Calculated density of states near the Fermi level, volume per atom and density of crystals of space group P4/nmm

This table collects density of states near the Fermi level, volume per atom and density for 10 crystals of space group P4/nmm, all obtained from PBE calculations in VASP.

| crystal | DOS within 0.2 eV of the Fermi level (states/eV per atom) | volume per atom (Å³) | density (g/cm³) |
|---|---|---|---|
| BaTiGe | 1.41 | 32.321 | 4.42 |
| BaNiS2 | 0.50 | 21.810 | 4.95 |
| LaCrPO | 0.32 | 17.651 | 5.59 |
| LaFeSi | 0.92 | 20.057 | 6.15 |
| Zn2Sb | 0.45 | 21.204 | 6.59 |
| LaFeAsO | 0.49 | 17.416 | 6.81 |
| NiAg2Sn | 0.49 | 17.121 | 9.53 |
| PtSi | 0.15 | 14.808 | 12.51 |
| Ta2CN | 0.36 | 11.036 | 14.59 |
| Pt2Bi | 0.50 | 20.051 | 16.54 |

The volume per atom ranges from 11.036 Å³ for Ta2CN to 32.321 Å³ for BaTiGe. Sorting by volume per atom shows a tendency: a larger volume per atom is usually paired with a lower density. Pt2Bi departs from the tendency relative to NiAg2Sn: a larger volume per atom (20.051 Å³ against 17.121 Å³) with a higher density (16.54 g/cm³ against 9.53 g/cm³). Pt2Bi is denser than NiAg2Sn because its atoms are heavier on average (199.71 u against 98.29 u). Density is mean atomic mass over volume per atom, and the mass ratio exceeds the volume ratio. The volume per atom of LaFeSi, 20.057 Å³, is close to that of Pt2Bi, 20.051 Å³. Their densities differ clearly: 6.15 g/cm³ against 16.54 g/cm³.